Elastic constant C44, elastic constant C13 and elastic constant C33 in crystals of four elements, calculated values

For 12 crystals of four elements, the table gives the elastic constant C44, elastic constant C13 and elastic constant C33 as calculated with PBE+D3 using SIESTA 5.4.2.

```
crystal     structure  C44 (GPa)  C13 (GPa)  C33 (GPa)
MgZnPF          P-6m2       26.2         27     165.67
NaAgBrCl          R3m       10.2         25      39.95
ZnCu2GeSe4      I-42m       35.2         61      85.77
ZnCu2GeTe4      I-42m       29.7         52      80.10
Bi2IBrO2         P4mm       16.9         22      33.07
BaCaCl2F2         R3m        5.1         29      77.72
BiSbTe2Se         R3m       35.0         30      51.89
Sb2IBrO2         P4mm        2.8         20      34.09
Ba2ZnHgO4      P4/mmm        3.1         19      79.70
Li2Ag2TeSe       P4mm        7.5         26      48.48
Na2Ag2TeSe       P4mm       16.3         29      61.53
K2Ag2TeSe        P4mm        8.3         19      42.96
```

In most cases, a crystal with a higher elastic constant C13 also has a higher elastic constant C44. One exception is BaCaCl2F2. It has a higher elastic constant C13 than Bi2IBrO2, 29 GPa against 22 GPa, but a lower elastic constant C44, 5.1 GPa against 16.9 GPa. The elastic constant C13 follows no single direction along Li2Ag2TeSe 26 GPa, Na2Ag2TeSe 29 GPa, K2Ag2TeSe 19 GPa, where only one element changes down its group.